Crystals that contain aluminium compared by effective hole mass and minimum direct gap

Below are 11 crystals that contain aluminium. The effective hole mass and minimum direct gap shown for them are LDA results from FLEUR MaX-R8.1. One point on the geometry. The structures come from an earlier relaxation with r2SCAN.

| crystal | structure | hole mass (mₑ) | minimum direct gap (eV) |
|---|---|---|---|
| ScAlO3 | cubic perovskite | 0.6 | 2.236 |
| Sc2AlIn3N6 | C2/m | 0.5 | 2.346 |
| AlN | wurtzite | 0.7 | 4.268 |
| SrHfAl2O6 | P4/mmm | 1.7 | 2.710 |
| Sc2AlN3 | C2/m | 0.3 | 0.359 |
| AlP | wurtzite | 0.4 | 2.267 |
| SrTiAl2O6 | P4/mmm | 0.6 | 0.863 |
| Al4As3P | P-43m | 0.3 | 1.249 |
| LaSc2AlO6 | P-3m1 | 1.3 | 3.038 |
| GaAlSb2 | P-4m2 | 0.1 | 0.338 |
| ZnAlAsSe | R3m | 0.2 | 1.208 |

AlN has the largest minimum direct gap here, 4.268 eV. GaAlSb2 has the smallest, 0.338 eV. The effective hole mass and the minimum direct gap tend to move together. A larger effective hole mass usually comes with a larger minimum direct gap. There can be exceptions. Not every pair follows this. For SrTiAl2O6, the effective hole mass is 0.6 mₑ, above the 0.4 mₑ of AlP. But the minimum direct gap of SrTiAl2O6 is 0.863 eV, which is smaller than the 2.267 eV of AlP. Likewise for SrHfAl2O6 compared with AlN. The larger effective hole mass belongs to SrHfAl2O6, with 1.7 mₑ against 0.7 mₑ. Its minimum direct gap should then follow the tendency. Instead it is smaller, with 2.710 eV against 4.268 eV for AlN.